Below are transverse speed of sound, density and volume per atom for 8 crystals that contain hafnium. They come from calculations with SevenNet-0+D3(BJ), carried out in SevenNet.

| crystal | transverse speed of sound (km/s) | density (g/cm³) | volume per atom (Å³) |
|---|---|---|---|
| HfSnPb2O6 (C2/m) | 2.7 | 9.7 | 13.8 |
| HfTiPb2O6 (Amm2) | 2.1 | 9.0 | 13.6 |
| Hf4SiGeSn2O16 (Pmmm) | 3.5 | 7.9 | 11.5 |
| Hf2SiSnO8 (Cmm2) | 3.6 | 7.8 | 11.3 |
| Hf2TiSnO8 (Immm) | 3.4 | 7.5 | 12.0 |
| Ba3HfSn2O9 (P4/mmm) | 3.5 | 7.4 | 14.5 |
| Y4HfSi3O14 (R-3m) | 4.2 | 5.8 | 10.9 |
| BaHfS3 (cubic perovskite) | 2.5 | 5.6 | 24.5 |

Y4HfSi3O14 has the highest transverse speed of sound here, at 4.2 km/s, and HfTiPb2O6 the lowest, at 2.1 km/s. Crystals with a higher transverse speed of sound tend to have a smaller volume per atom, though not in every case. The tendency does not hold for Ba3HfSn2O9 and HfTiPb2O6. Although Ba3HfSn2O9 has the higher transverse speed of sound, 3.5 km/s compared with 2.1 km/s, its volume per atom of 14.5 Å³ is larger than the 13.6 Å³ of HfTiPb2O6. The mean transverse speed of sound is 3.8 km/s for the 3 crystals that contain silicon and 2.8 km/s for the rest.